For 6 point defects in crystals that contain carbon, the maximum shift of a host atom, defect formation energy and outward shift of the neighbours were calculated with r2SCAN in VASP 6.6.1. The values are given below.

```
crystal    crystal structure                                             defect  max. shift of a host atom (Å)  defect formation energy (eV)  mean outward shift of neighbours (Å)
TiNbC2                P4/mmm                Ti-on-Nb antisite, cell of 32 atoms                           0.02                          -0.6                                 -0.02
TiTa2NbC4                R3m                       Ti vacancy, cell of 31 atoms                           0.08                           6.4                                  0.07
Si5C3                  P-43m  C-on-Si antisite (next to 4 Si), cell of 32 atoms                           0.25                          -3.4                                 -0.25
Si5SnC6                   C2   Si-on-C antisite (site 3 of 3), cell of 36 atoms                           0.27                           3.5                                  0.25
Na2PtC2                P-3m1                       Na vacancy, cell of 29 atoms                           0.28                           2.3                                  0.07
MoSiC2                   R3m                 C-on-Mo antisite, cell of 28 atoms                           0.34                           1.9                                 -0.22
```

The outward shift of the neighbours of the Si-on-C antisite in Si5SnC6, 0.25 Å, is the largest outward shift of the neighbours in the table. At the other end stands the C-on-Si antisite in Si5C3 with -0.25 Å. Crystals with a higher defect formation energy mostly have a larger outward shift of the neighbours as well. The Ti vacancy in TiTa2NbC4 and the Si-on-C antisite in Si5SnC6 run against this. The Ti vacancy in TiTa2NbC4 has the higher defect formation energy (6.4 eV against 3.5 eV), but its outward shift of the neighbours, 0.07 Å, is smaller than the 0.25 Å of the Si-on-C antisite in Si5SnC6.

Only neutral defects were considered, and atoms were taken as exchanged with the pure elements.